Calculations with PET-OMAD-S in UPET 0.3.1 give the Grüneisen parameter, entropy at 298 K and lattice parameter a shown here. The set holds 14 crystals with the half-Heusler structure.

```
crystal  Grüneisen parameter at 300 K  entropy at 298 K (J/(K·mol of atoms))  a (Å)
RbKTe                           1.224                                   52.1  8.276
CaAuSb                          1.811                                   41.7  6.704
YZnPb                           3.140                                   46.7  6.660
MgAgSb                          2.101                                   40.9  6.470
LuPtSb                          1.878                                   41.0  6.460
MgPdBi                          2.134                                   39.9  6.417
ScAuSn                          1.771                                   37.3  6.415
ZrRuSb                          1.640                                   37.8  6.265
MgNiBi                          1.524                                   35.6  6.180
TaRuSb                          1.227                                   34.2  6.124
ScAuSi                          1.655                                   30.9  6.121
TiRhSb                          1.770                                   31.3  6.066
TiPdGe                          1.673                                   30.3  5.882
AlCuAg                          1.821                                   36.3  5.832
```

As a rule, a higher entropy at 298 K goes with a larger lattice parameter a. Some crystals may not follow it. Take AlCuAg and ScAuSi. AlCuAg has the higher entropy at 298 K, 36.3 J/(K·mol of atoms) against 30.9 J/(K·mol of atoms). But its lattice parameter a is smaller, 5.832 Å against 6.121 Å.